# Crystals of space group P4/mmm: density and mean nearest-neighbour distance

We run UPET with PET-OMAD-S on 17 crystals of space group P4/mmm and report their calculated density and mean nearest-neighbour distance in the table. We derive the mean atomic mass from the formula, not from the calculations.

| crystal | density (g/cm³) | mean nearest-neighbour distance (Å) | mean atomic mass (u) |
|---|---|---|---|
| Al5InN6 | 5.03 | 1.997 | 27.8 |
| K2NaBiF6 | 3.76 | 2.335 | 42.4 |
| K4SeS | 2.13 | 3.216 | 44.6 |
| LaLuAl2O6 | 7.40 | 2.010 | 46.4 |
| BaCdF4 | 5.63 | 2.437 | 54.3 |
| TaNbAl6 | 5.79 | 2.706 | 54.5 |
| Na3Ag2 | 3.90 | 3.069 | 56.9 |
| Sr2AsH | 4.09 | 2.694 | 62.8 |
| NaHf2BiO6 | 8.47 | 2.189 | 68.5 |
| Zn2TeS | 6.17 | 2.674 | 72.6 |
| InCu6Sn | 9.30 | 2.686 | 76.9 |
| CsLaPb2O6 | 8.25 | 2.307 | 78.2 |
| YScSb2 | 5.88 | 2.987 | 94.3 |
| HfAlPd2 | 11.06 | 2.680 | 104.6 |
| AgPd | 11.48 | 2.775 | 107.1 |
| In2Ru | 8.82 | 2.727 | 110.2 |
| Ba4BiSb | 5.77 | 3.559 | 146.7 |

- The table places AgPd at the top in density, with 11.48 g/cm³, and K4SeS at the bottom, with 2.13 g/cm³.
- Crystals with a higher density mostly have a higher mean atomic mass as well.
- An exception is NaHf2BiO6, whose density of 8.47 g/cm³ is higher than that of Ba4BiSb (5.77 g/cm³), while its mean atomic mass, 68.5 u, is lower than that of Ba4BiSb, 146.7 u.
- Ba4BiSb has heavier atoms than NaHf2BiO6, yet it is less dense. Each atom occupies 42.187 Å³ on average, compared with 13.425 Å³ in NaHf2BiO6, and this accounts for the difference.
- The density barely separates TaNbAl6 (5.79 g/cm³) from Ba4BiSb (5.77 g/cm³), yet their mean atomic mass differs clearly, at 54.5 u and 146.7 u.